The defect formation energy, gap between filled and empty levels and maximum shift of a host atom of selenium interstitials

What follows is a table of 12 selenium interstitials with their defect formation energy, gap between filled and empty levels and maximum shift of a host atom, each value calculated with PBEsol in VASP.

| crystal | crystal structure | defect | defect formation energy (eV) | gap between filled and empty levels (eV) | max. shift of a host atom (Å) |
|---|---|---|---|---|---|
| NaAl3H6Se2O14 | R-3m | Se interstitial, cell of 27 atoms | 3.0 | 2.03 | 1.4 |
| Be4TeSe3 | P-43m | Se interstitial, cell of 33 atoms | 2.6 | 1.78 | 1.1 |
| Bi2SeO2 | I4/mmm | Se interstitial, cell of 26 atoms | 2.3 | 0.69 | 1.1 |
| Zn6TeSe3S2 | Pm | Se interstitial, cell of 25 atoms | 2.3 | 0.88 | 1.2 |
| Sn3TeSeS | P3m1 | Se interstitial, cell of 25 atoms | 2.2 | 0.00 | 1.0 |
| BaCu2Se2 | I4/mmm | Se interstitial, cell of 26 atoms | 1.7 | 0.37 | 1.6 |
| MgCd5Se3S3 | Pm | Se interstitial, cell of 25 atoms | 1.7 | 0.55 | 1.3 |
| AlAgSe2 | I-42d | Se interstitial, cell of 33 atoms | 1.6 | 0.96 | 1.5 |
| Zn2TeSe | R3m | Se interstitial, +0.5% biaxial strain in the (0001) plane, cell of 29 atoms | 1.5 | 0.89 | 1.3 |
| Cd3TeSeS | P3m1 | Se interstitial, cell of 25 atoms | 1.4 | 0.27 | 1.1 |
| Cd3Hg3TeSe5 | P3m1 | Se interstitial, cell of 37 atoms | 1.1 | 0.00 | 1.0 |
| SnSeS | I4_1md | Se interstitial, cell of 25 atoms | 1.1 | 0.00 | 1.0 |

With a gap between filled and empty levels of 0.88 eV, the Se interstitial in Zn6TeSe3S2 is almost level with the Se interstitial in Zn2TeSe at 0.89 eV, but the defect formation energy is 2.3 eV for the Se interstitial in Zn6TeSe3S2 and 1.5 eV for the Se interstitial in Zn2TeSe. The gap between filled and empty levels and the defect formation energy broadly go together here, so that a larger gap between filled and empty levels usually comes with a higher defect formation energy. An example that does not follow the pattern is the Se interstitial in Zn2TeSe, whose gap between filled and empty levels of 0.89 eV exceeds the 0.00 eV of the Se interstitial in Sn3TeSeS, while the defect formation energy of the Se interstitial in Zn2TeSe (1.5 eV) is lower than that of the Se interstitial in Sn3TeSeS (2.2 eV). Among the crystals that contain sulfur, of which there are 5, the mean gap between filled and empty levels comes to 0.34 eV. The other crystals have a mean of 0.96 eV.

The defects are all neutral, and their energies refer to atoms exchanged with the pure elements.